Crystals that contain nitrogen compared by elastic constant C12 and density

These 8 crystals that contain nitrogen are listed with their elastic constant C12 and density, which we calculated with PBEsol in the unnamed plane-wave code.

| crystal | structure | C12 (GPa) | density (g/cm³) |
|---|---|---|---|
| Ca3GeN | Pm-3m | 36.29 | 3.19 |
| CdGeN2 | R-3m | 50.70 | 5.56 |
| AlGaIn4N6 | P3m1 | 106.77 | 6.36 |
| Y2GaN3 | P3m1 | 107.32 | 5.12 |
| Ga3AlN4 | P3m1 | 130.34 | 5.44 |
| Hf3Si3N8 | P-6 | 154.06 | 6.48 |
| Hf4CN2 | I4/mmm | 159.71 | 13.44 |
| TaN | P6_3/mmc | 254.89 | 15.24 |

The elastic constant C12 spans from Ca3GeN, at 36.29 GPa, to TaN, at 254.89 GPa. Sort by density and the elastic constant C12 mostly climbs along, though a few crystals step out of line. Take CdGeN2 and Y2GaN3: the density is higher for CdGeN2 (5.56 g/cm³ against 5.12 g/cm³), but the elastic constant C12 is lower (50.70 GPa against 107.32 GPa).